Crystals of four elements compared by mean nearest-neighbour distance and Fermi velocity

This brief covers 8 crystals of four elements. For each, it gives mean nearest-neighbour distance and Fermi velocity. The values come from PBEsol calculations run in VASP.

```
crystal           mean nearest-neighbour distance (Å)  mean Fermi velocity (×10⁵ m/s)
ZnCoSO (P3m1)                                  2.0413                            1.43
HfCrCN (P3m1)                                  2.1071                            3.13
TiMoCN (R3m)                                   2.1098                            5.30
AlWAsC (P3m1)                                  2.1346                            6.57
FeCoPdRu (Pmmm)                                2.5728                            2.92
LiMgPtSn (F-43m)                               2.7780                            9.72
CuAgAuSn (F-43m)                               2.8098                           10.99
LuYAgOs (F-43m)                                2.9560                            6.10
```

Sorting by Fermi velocity roughly sorts by mean nearest-neighbour distance too. The crystals with a higher Fermi velocity mostly show a larger mean nearest-neighbour distance. The trend fails for TiMoCN and FeCoPdRu. By Fermi velocity, TiMoCN is ahead: 5.30 ×10⁵ m/s against 2.92 ×10⁵ m/s. By mean nearest-neighbour distance, the result is smaller for TiMoCN: 2.1098 Å against 2.5728 Å. No crystal here exceeds LuYAgOs in mean nearest-neighbour distance, at 2.9560 Å. None falls below ZnCoSO, at 2.0413 Å.